We calculated the maximum gap near the Fermi level and defect formation energy of 7 point defects in crystals that contain selenium with PBEsol, using Quantum ESPRESSO. The results are given in the table.

| crystal | crystal structure | defect | max. gap near the Fermi level (eV) | defect formation energy (eV) |
|---|---|---|---|---|
| Zn5SeS4 | R3m | Zn vacancy (site 5 of 5), cell of 29 atoms | 1.72 | 3.9 |
| Zn3BeSeS3 | P3m1 | Zn vacancy (site 2 of 3), cell of 31 atoms | 2.32 | 3.5 |
| Zn2TeSe | Pm | Te vacancy (site 1 of 3), cell of 23 atoms | 0.83 | 3.1 |
| Sb2TeSeS | – | Se vacancy, sheet, cell of 34 atoms | 0.46 | 1.8 |
| HgSe | P3_121 | Hg vacancy, cell of 23 atoms | 0.62 | 1.6 |
| Zn2CdSeS2 | Imm2 | Cd-on-Zn antisite (next to 4 S), cell of 30 atoms | 1.14 | 0.4 |
| Cd3Te2Se | P3m1 | Te-on-Se antisite (site 2 of 2), cell of 36 atoms | 0.35 | 0.3 |

The defect formation energy tends to be higher in crystals whose maximum gap near the Fermi level is larger. An exception is the Cd-on-Zn antisite in Zn2CdSeS2. Its maximum gap near the Fermi level is larger than that of the Se vacancy in Sb2TeSeS (1.14 eV against 0.46 eV), but its defect formation energy is lower: 0.4 eV against 1.8 eV. Defect energies are given for neutral defects, with atoms exchanged with the pure elements.